For 9 tin-doped crystals that contain cobalt, maximum atomic spin moment, distance to the site's neighbours and density of states near the Fermi level were calculated with r2SCAN in the unnamed code and are tabulated below.

| crystal | crystal structure | defect | max. spin moment of an atom (μB) | mean distance to neighbours (Å) | DOS within 0.4 eV of the Fermi level (states/eV per atom) |
|---|---|---|---|---|---|
| GaFeCo2 | Heusler | Sn-doped, cell of 32 atoms | 3.0 | 2.528 | 0.4 |
| FeCo2Si | Heusler | Sn-doped, cell of 32 atoms | 3.2 | 2.534 | 0.3 |
| MnGaCo2 | Heusler | Sn-doped, cell of 32 atoms | 3.1 | 2.534 | 0.8 |
| CrCo2Si | Heusler | Sn-doped, cell of 32 atoms | 2.2 | 2.537 | 0.4 |
| FeCo2Ge | Heusler | Sn-doped, cell of 32 atoms | 3.2 | 2.553 | 0.2 |
| Co3Si | P6_3/mmc | Sn-doped, cell of 24 atoms | 1.5 | 2.580 | 0.9 |
| Al2CoAg | P4/mmm | Sn-doped, cell of 32 atoms | 0.8 | 2.581 | 0.2 |
| Co | hcp | Sn-doped, cell of 36 atoms | 1.9 | 2.584 | 0.8 |
| TiAlCo2 | Heusler | Sn-doped, cell of 32 atoms | 1.0 | 2.588 | 0.3 |

Crystals that contain iron (3 in all) average 3.1 μB in maximum atomic spin moment, against 1.8 μB for the remaining ones. Where the distance to the site's neighbours is larger, the maximum atomic spin moment is usually smaller. One case against the tendency is Sn-doped FeCo2Ge versus Sn-doped GaFeCo2: distance to the site's neighbours 2.553 Å against 2.528 Å, but maximum atomic spin moment 3.2 μB against 3.0 μB, so the maximum atomic spin moment of Sn-doped FeCo2Ge is larger.